Listed below are the calculated maximum gap near the Fermi level and maximum atomic spin moment of 17 point defects in crystals that contain iron. All values come from PBEsol calculations carried out in VASP 6.6.1.

| crystal | crystal structure | defect | max. gap near the Fermi level (eV) | max. spin moment of an atom (μB) |
|---|---|---|---|---|
| AlFeBi2O6 | R3 | Zn-doped, cell of 40 atoms | 0.415 | 3.7 |
| Fe2S3O12 | R-3 | Al-doped, cell of 34 atoms | 0.955 | 4.0 |
| MnFe3F8 | Cmmm | F vacancy (site 1 of 3), cell of 23 atoms | 0.250 | 4.6 |
| AlFeAs2O6 | R3m | As-on-Fe antisite, cell of 40 atoms | 0.276 | 4.0 |
| La2AlFeO6 | R-3 | Mg-doped, cell of 40 atoms | 0.326 | 1.1 |
| LaScFeBiO6 | R3 | O vacancy (4-fold site), cell of 29 atoms | 0.334 | 3.8 |
| FeS2 | Pa-3 | 6.25% P | 0.264 | 0.3 |
| Hf2FeNiO6 | R3 | 25% Ga | 0.369 | 3.8 |
| FePO4 | P2_1/c | Co-doped, cell of 24 atoms | 0.295 | 4.0 |
| AlFe2BiO6 | R3 | Pb-doped, cell of 40 atoms | 0.200 | 3.6 |
| BiFeO3 | R3c | In-doped, cell of 40 atoms | 0.847 | 3.7 |
| KFeSe2 | C2/c | Se vacancy, cell of 31 atoms | 0.297 | 2.7 |
| FeAsCl | Pmn2_1 | Fe-on-As antisite, cell of 24 atoms | 0.303 | 2.6 |
| LiLa2FeO6 | R-3 | Mn-doped, cell of 40 atoms | 0.372 | 2.3 |
| Li2AlFeO4 | Pmn2_1 | O vacancy (site 1 of 3), cell of 31 atoms | 0.564 | 3.8 |
| Ba3TiFe2O9 | P-3m1 | Zn-doped, cell of 30 atoms | 0.479 | 2.2 |
| FeOF | Pmn2_1 | O vacancy, cell of 23 atoms | 0.222 | 3.5 |

Among these crystals, the maximum gap near the Fermi level of Al-doped Fe2S3O12 is the largest, at 0.955 eV. That of Pb-doped AlFe2BiO6 is the smallest, at 0.200 eV. There is no clear tendency linking the maximum gap near the Fermi level to the maximum atomic spin moment here.